Results for crystals of space group P4/mmm: band gap, effective electron mass and effective hole mass

Below are 6 crystals of space group P4/mmm. Their band gap, effective electron mass and effective hole mass come from PBEsol calculations run in CP2K. All structures used here come from an earlier relaxation with PBE.

```
crystal     band gap (eV)  electron mass (mₑ)  hole mass (mₑ)
Mg2HfTiO6           0.470                 0.3           1.607
ScAlBi2O6           0.595                 0.1           1.563
Sr3HfTi2O9          1.675                 0.6           1.385
Sr2TaAlO6           1.081                 0.4           1.322
LuYAl2O6            2.843                 0.4           0.728
ZrTiPb2O6           2.135                 0.3           0.433
```

The effective hole mass and the band gap tend to run against each other. A larger effective hole mass usually comes with a smaller band gap. Compare Sr3HfTi2O9 and Sr2TaAlO6: the effective hole mass is 1.385 mₑ for Sr3HfTi2O9 and 1.322 mₑ for Sr2TaAlO6, while the band gap is 1.675 eV and 1.081 eV. So here the larger effective hole mass goes with the larger band gap.